# Table of computed band gaps for crystals that contain oxygen

The following table presents the band gaps of 14 crystals that contain oxygen, as calculated with LDA using CP2K. Structural relaxation preceded these calculations and was performed with PBEsol. Of the quantities listed, the mean atomic mass alone is taken from the formula and not from the calculations.

```
crystal            band gap (eV)  mean atomic mass (u)
MgAl2O4 (spinel)             5.1                    20
Sc2Si2O7 (C2/m)              4.3                    23
Al3GaO6 (Pm)                 3.3                    25
Ca2Ti2MnO8 (C2/m)            1.9                    28
ZnSiO3 (Ibam)                3.5                    28
K2BrClO6 (R3m)               4.2                    29
ScAlCu2O4 (C2/m)             2.0                    33
MgZn4O5 (R3m)                0.9                    37
Ge2OF2 (P4_2/nmc)            2.7                    40
CdTiO3 (Pna2_1)              2.3                    42
GeSnO4 (Pmn2_1)              0.8                    43
Y2Cr2S3O3 (P-4m2)            0.0                    43
CrCuSn2O6 (R3)               0.0                    45
BiFeO3 (R3m)                 0.0                    63
```

On average, the band gap is 3.5 eV for the 3 crystals that contain aluminium and 1.9 eV for the others. As a rule, though with some deviations, the crystals whose band gap is larger are those whose mean atomic mass is lower. Ge2OF2 and Ca2Ti2MnO8 do not follow the tendency. The band gap is 2.7 eV for Ge2OF2 and 1.9 eV for Ca2Ti2MnO8, so larger for Ge2OF2, while the mean atomic mass of Ge2OF2 (40 u) is higher than that of Ca2Ti2MnO8 (28 u). It is well established that LDA usually underestimates band gaps relative to measurement.